Results for crystals that contain aluminium: formation energy, effective hole mass and density

I computed the formation energy, effective hole mass and density of 8 crystals that contain aluminium at the PBEsol level with VASP 6.6.1, and the table below summarizes the values.

```
crystal,formation energy (eV/atom),hole mass (mₑ),density (g/cm³)
ScAlO3 (cubic perovskite),-2.985,0.63,4.228
Al5InN6 (P3m1),-1.188,0.78,4.102
Al2Ga3N5 (Cm),-0.970,0.49,5.028
ScAl2In3N6 (P2/m),-0.577,0.50,6.609
Al3GaInAs2P3 (Pm),-0.397,0.28,3.789
Al3GaInAs5 (Imm2),-0.350,0.16,4.454
Al3GaB2P6 (P31m),-0.322,0.40,2.900
Al2Ga3Sb4As (Cm),-0.153,0.09,4.965
```

Of the crystals in the table, Al2Ga3Sb4As has the highest formation energy (-0.153 eV/atom) and ScAlO3 the lowest (-2.985 eV/atom). There is a general tendency for the effective hole mass to be smaller when the formation energy is higher. This does not hold for Al5InN6 and ScAlO3. Although the formation energy of Al5InN6 is higher (-1.188 eV/atom compared with -2.985 eV/atom), its effective hole mass of 0.78 mₑ is larger than the 0.63 mₑ of ScAlO3. Separating the 5 crystals that contain gallium from the rest gives mean formation energies of -0.438 eV/atom and -1.583 eV/atom, respectively.

Whether all of these crystals can be prepared is not something these calculations show. Several exist only as hypothetical structures.